## A table of minimum direct gaps for crystals that contain indium

In this section we turn to 17 crystals that contain indium, whose minimum direct gaps were calculated with PBE using CP2K and are set out in the table below. The geometries on which these values rest were obtained earlier by relaxation with r2SCAN. Unlike the other columns, the mean atomic mass requires no calculation of this kind, since it is fixed by the formula alone.

| crystal | structure | minimum direct gap (eV) | mean atomic mass (u) |
|---|---|---|---|
| Sc2Al2InN5 | Immm | 1.6 | 33 |
| AlInO3 | Cm | 1.8 | 38 |
| Al2In3BN6 | P3m1 | 0.6 | 41 |
| Al2GaInS6 | P-6m2 | 0.2 | 43 |
| CaZrIn2O6 | R32 | 2.9 | 46 |
| GaInO3 | P6_3/mmc | 1.8 | 47 |
| AlIn2N3 | C2/m | 1.2 | 50 |
| Ga5In3N8 | P3m1 | 0.4 | 50 |
| AlGaIn2S6 | P-6m2 | 0.3 | 52 |
| AlGaIn2S6 | P1 | 1.5 | 52 |
| In2O3 | R-3c | 1.2 | 56 |
| TaInO4 | P2/c | 3.8 | 60 |
| Al5In2As6P | Cm | 1.2 | 60 |
| Ba4NbInO8 | C2/m | 3.0 | 63 |
| InP | R-3m | 0.6 | 73 |
| AlIn2As3 | Pm | 0.3 | 80 |
| InI | Cmcm | 1.3 | 121 |

Among these crystals the minimum direct gap is largest for TaInO4, at 3.8 eV, and smallest for Al2GaInS6, at 0.2 eV. If one sets the minimum direct gap against the mean atomic mass, no consistent pattern emerges for these crystals. A mean minimum direct gap of 2.4 eV is found for the 6 crystals that contain oxygen, and of 0.8 eV for the rest.